Volume per atom, density and formation energy across a set of crystals of space group Imm2

Calculated values of volume per atom, density and formation energy for 11 crystals of space group Imm2 are collected in the table. The calculations used PBE in the unnamed code. The mean atomic mass needs no calculation of the crystal, since the formula fixes it.

| crystal | volume per atom (Å³) | mean atomic mass (u) | density (g/cm³) | formation energy (eV/atom) |
|---|---|---|---|---|
| Zn3CdHgSe5 | 26.043 | 90.40 | 5.764 | -0.58 |
| Zr3Si3N8 | 11.922 | 33.57 | 4.676 | -0.96 |
| GeSb2Te2S2 | 31.535 | 90.78 | 4.780 | -0.06 |
| YScAlN3 | 11.757 | 33.81 | 4.775 | -1.39 |
| SrZrGa2Ag2 | 22.195 | 89.00 | 6.659 | -0.27 |
| Zn5Hg2Te6Se | 30.429 | 112.33 | 6.130 | -0.39 |
| GeAs2Te2S2 | 27.441 | 77.40 | 4.684 | 0.03 |
| Zn3Cd2O5 | 13.952 | 50.10 | 5.962 | -1.23 |
| AlIn2As2P | 26.318 | 72.91 | 4.600 | -0.32 |
| GeBi2Te2S2 | 34.039 | 115.70 | 5.644 | -0.13 |
| Fe3Ni3P4Cl4 | 15.964 | 43.52 | 4.527 | -0.17 |

At the top of the range, GeBi2Te2S2 reaches a volume per atom of 34.039 Å³. At the bottom stands YScAlN3 with 11.757 Å³. Crystals with a larger volume per atom mostly have a higher mean atomic mass as well, though not without exceptions. GeAs2Te2S2 runs against this: its volume per atom is larger than that of Zn3CdHgSe5 (27.441 Å³ against 26.043 Å³), yet its mean atomic mass, 77.40 u, is lower than the 90.40 u of Zn3CdHgSe5. AlIn2As2P and SrZrGa2Ag2 also go against the tendency. The volume per atom of AlIn2As2P is larger, 26.318 Å³ compared with 22.195 Å³, but the mean atomic mass of AlIn2As2P is lower, 72.91 u compared with 89.00 u. The 4 crystals that contain tellurium have a mean volume per atom of 30.861 Å³, the others one of 18.307 Å³. Replacing one element by the next heavier member of its group, as in GeAs2Te2S2 27.441 Å³, GeSb2Te2S2 31.535 Å³, GeBi2Te2S2 34.039 Å³, raises the volume per atom at every step.

PBE usually gives volumes slightly larger than measured, and so densities slightly too low.